### Table of maximum gap near the Fermi level, change in volume per atom and distance to the site's neighbours for iridium-doped crystals

This table holds maximum gap near the Fermi level, change in volume per atom and distance to the site's neighbours for 10 iridium-doped crystals. The values come from HSE06 calculations run in the unnamed plane-wave code.

| crystal | crystal structure | defect | max. gap near the Fermi level (eV) | change in volume (%) | mean distance to neighbours (Å) |
|---|---|---|---|---|---|
| Al2O3 | R-3c | Ir-doped, cell of 40 atoms | 5.4 | 1.982 | 2.03 |
| SiO2 | rutile | Ir-doped, cell of 48 atoms | 3.6 | 2.360 | 1.93 |
| Si2N2O | Cmc2_1 | Ir-doped, cell of 60 atoms | 2.2 | 1.147 | 1.93 |
| ZnS | wurtzite | Ir-doped, cell of 36 atoms | 1.9 | 0.249 | 2.37 |
| Ta2O5 | C2/c | Ir-doped, cell of 28 atoms | 1.8 | -0.790 | 1.96 |
| SnO2 | P4_2/mnm | Ir-doped, cell of 24 atoms | 1.7 | -1.435 | 2.01 |
| TaNO | C2/m | Ir-doped, cell of 36 atoms | 1.7 | -0.473 | 2.00 |
| ZnTe | zinc blende | Ir-doped, cell of 32 atoms | 1.1 | -0.233 | 2.63 |
| Al2Ru | Fddd | Ir-doped, cell of 48 atoms | 0.5 | 0.215 | 2.65 |
| GaSb | zinc blende | Ir-doped, cell of 32 atoms | 0.2 | -0.436 | 2.54 |

- The distance to the site's neighbours and the maximum gap near the Fermi level tend to move in opposite directions: a larger distance to the site's neighbours usually comes with a smaller maximum gap near the Fermi level.
- Ir-doped Al2O3 and Ir-doped Ta2O5 go against this. The distance to the site's neighbours is 2.03 Å for Ir-doped Al2O3 and 1.96 Å for Ir-doped Ta2O5, while the maximum gap near the Fermi level is 5.4 eV for Ir-doped Al2O3 and 1.8 eV for Ir-doped Ta2O5, so Ir-doped Al2O3 has the larger maximum gap near the Fermi level despite its larger distance to the site's neighbours.
- Likewise, Ir-doped ZnS has a larger distance to the site's neighbours than Ir-doped TaNO (2.37 Å and 2.00 Å), but the maximum gap near the Fermi level of Ir-doped ZnS is larger, at 1.9 eV for Ir-doped ZnS against 1.7 eV for Ir-doped TaNO.
- Ir-doped Al2O3 tops the table in maximum gap near the Fermi level with 5.4 eV, while Ir-doped GaSb comes last with 0.2 eV.
- For the 6 crystals that contain oxygen, the mean maximum gap near the Fermi level is 2.7 eV. For all other crystals it is 0.9 eV.